Calculated values of density and volume per atom across crystals of space group R-3m

For 14 crystals of space group R-3m, the density and volume per atom were calculated with PBE using VASP, and the results are collected in the table below. The mean atomic mass is derived from the formula alone and is included for reference.

| crystal | density (g/cm³) | volume per atom (Å³) | mean atomic mass (u) |
|---|---|---|---|
| Te2Se | 6.5 | 28.59 | 111 |
| Ba2TeS | 4.7 | 38.75 | 109 |
| La3Hf2O3 | 8.2 | 20.79 | 103 |
| YHf2O2 | 6.2 | 25.41 | 96 |
| LuVGa2 | 8.0 | 18.95 | 91 |
| PbO2 | 8.9 | 14.91 | 80 |
| Al2In3 | 5.5 | 24.01 | 80 |
| ZnSe2 | 5.9 | 20.90 | 74 |
| MgCdSe2 | 5.5 | 22.35 | 74 |
| RbCrP2 | 3.7 | 22.25 | 50 |
| Al3Se2 | 3.9 | 20.19 | 48 |
| Y2MgC2 | 4.0 | 18.81 | 45 |
| CoPdH2 | 8.6 | 8.06 | 42 |
| P3N2 | 3.9 | 10.32 | 24 |

At 38.75 Å³, the volume per atom of Ba2TeS is the largest in the set. At the other end, CoPdH2 has a volume per atom of 8.06 Å³. On the whole, the volume per atom tends to rise with the mean atomic mass. For LuVGa2 and RbCrP2 the pattern is reversed: LuVGa2 has the higher mean atomic mass (91 u vs 50 u) but the smaller volume per atom (18.95 Å³ vs 22.25 Å³).